**Computed distance to the site's neighbours and change in volume per atom of point defects in crystals that contain indium**

We report distance to the site's neighbours and change in volume per atom of 15 point defects in crystals that contain indium, all computed with PET-OMat-S+D3(BJ) using UPET.

| crystal | crystal structure | defect | mean distance to neighbours (Å) | change in volume (%) |
|---|---|---|---|---|
| AlGaInN3 | Imm2 | Si-doped, cell of 30 atoms | 1.799 | -3.6 |
| GaIn3O6 | R3 | Ge-doped, cell of 40 atoms | 1.986 | -1.2 |
| Sc3InN4 | P2/c | Al-doped, cell of 32 atoms | 2.185 | -2.1 |
| GaInS2 | P6_3mc | Co-doped, cell of 32 atoms | 2.299 | -1.8 |
| In4Se3S | P3m1 | Si-doped, cell of 32 atoms | 2.312 | -0.9 |
| Na2AlInSi4O12 | C2 | Li-doped, cell of 40 atoms | 2.331 | -0.9 |
| ScAlIn2N4 | P-42m | Hg-doped, cell of 32 atoms | 2.336 | 3.3 |
| Ga2In2SeS3 | P3m1 | Zn-doped, +1.5% biaxial strain in the (0001) plane, cell of 32 atoms | 2.493 | -1.3 |
| In4Te2SeS | P3m1 | P-doped, cell of 32 atoms | 2.574 | -0.3 |
| GaIn3P4 | R3m | 25% Se | 2.587 | 6.0 |
| GaIn3Se2S2 | R3m | As-doped, cell of 32 atoms | 2.592 | -0.5 |
| InAs | I-4m2 | 12.5% Cd, −1.5% biaxial strain in the (001) plane | 2.608 | -0.1 |
| Ga3InS4 | P3m1 | Te-doped, cell of 32 atoms | 2.617 | 2.9 |
| Ga6In2Te3Se5 | P3m1 | 5.56% Sn | 2.771 | 0.6 |
| GaIn3TeSe3 | P3m1 | I-doped, cell of 32 atoms | 2.883 | 2.3 |

Extremes of distance to the site's neighbours: I-doped GaIn3TeSe3 at 2.883 Å and Si-doped AlGaInN3 at 1.799 Å. Where the distance to the site's neighbours is larger, the change in volume per atom is usually larger too. The trend does not hold for As-doped GaIn3Se2S2 and Hg-doped ScAlIn2N4: with a larger distance to the site's neighbours (2.592 Å against 2.336 Å), As-doped GaIn3Se2S2 has a smaller change in volume per atom (-0.5 % against 3.3 %). Likewise, the larger distance to the site's neighbours of Ga6In2Te3Se5 with 5.56% Sn relative to GaIn3P4 with 25% Se (2.771 Å vs. 2.587 Å) coincides with a smaller change in volume per atom (0.6 % vs. 6.0 %). For Li-doped Na2AlInSi4O12 and Hg-doped ScAlIn2N4, the distances to the site's neighbours are close (2.331 Å, 2.336 Å), the changes in volume per atom distinctly apart (-0.9 %, 3.3 %). The 3 crystals that contain nitrogen have a mean distance to the site's neighbours of 2.107 Å, against 2.504 Å for the rest.